## Crystals that contain aluminium: maximum atomic spin moments

Here you find calculated maximum atomic spin moments for 10 crystals that contain aluminium. The method is WC, and the program is FLEUR. We did not relax the structures with the same method. The relaxation was done before, with PBEsol. The mean atomic mass is not a calculated result. It follows from the formula.

| crystal | mean atomic mass (u) | max. spin moment of an atom (μB) |
|---|---|---|
| Al3CoNiRh (P3m1) | 50 | 0.3 |
| Mn3Al5Cu3Hg (P4mm) | 58 | 2.7 |
| AlCoCu (Imma) | 50 | 1.0 |
| Al6Co2NiPtRh2 (Imm2) | 62 | 0.7 |
| Al3CoNiRh (Immm) | 50 | 0.5 |
| LaAl2FeO6 (Fm-3m) | 34 | 3.8 |
| Mn3Al5CdCu3 (P4mm) | 50 | 2.6 |
| AlRuBi2O6 (R-3) | 64 | 0.6 |
| AlFeBi2O6 (R3) | 60 | 3.9 |
| Mn3ZnAl5Cu3 (P4mm) | 46 | 2.3 |

- The mean atomic mass does not tell you much about the maximum atomic spin moment here. We see no clear trend.
- AlFeBi2O6 has the largest maximum atomic spin moment in the table, with 3.9 μB. Al3CoNiRh (P3m1) has the smallest maximum atomic spin moment, with 0.3 μB.
- Group the crystals by whether they contain cobalt. The 4 that do have a mean maximum atomic spin moment of 0.6 μB. Those that do not have a mean of 2.6 μB.

These calculations do not show whether all of these crystals can be made. Some exist only on paper.